### Mean nearest-neighbour distance and density for crystals of space group P4/mmm

For a first look at crystals of space group P4/mmm, the table shows the mean nearest-neighbour distance and density of 15 of them, as calculated with EAM in LAMMPS.

```
crystal     mean nearest-neighbour distance (Å)  density (g/cm³)
TiAl3                                    2.8716              3.1
TaAg3                                    2.8672             11.8
Al5Pt                                    2.7954              5.7
Al3Pt                                    2.7801              7.3
TaW3                                     2.7625             18.7
TaMo2                                    2.7619             12.7
TiMo3                                    2.7403              8.7
WMo2                                     2.7364             13.2
Fe6CoPd5                                 2.6178              9.8
NiCu4Ag2Pt                               2.6010             11.1
FeCu                                     2.5470              8.3
FeNi2Pt                                  2.5375             13.2
FeCo2Cu                                  2.5268              8.6
Fe6CoNi5                                 2.5115              8.4
AlCoNi6                                  2.4986              7.9
```

For this set of crystals, there is no clear link between the density and the mean nearest-neighbour distance. The density runs from 3.1 g/cm³ for TiAl3 up to 18.7 g/cm³ for TaW3. On average, the density is 14.4 g/cm³ for the 3 crystals that contain tantalum and 8.8 g/cm³ for the remaining ones.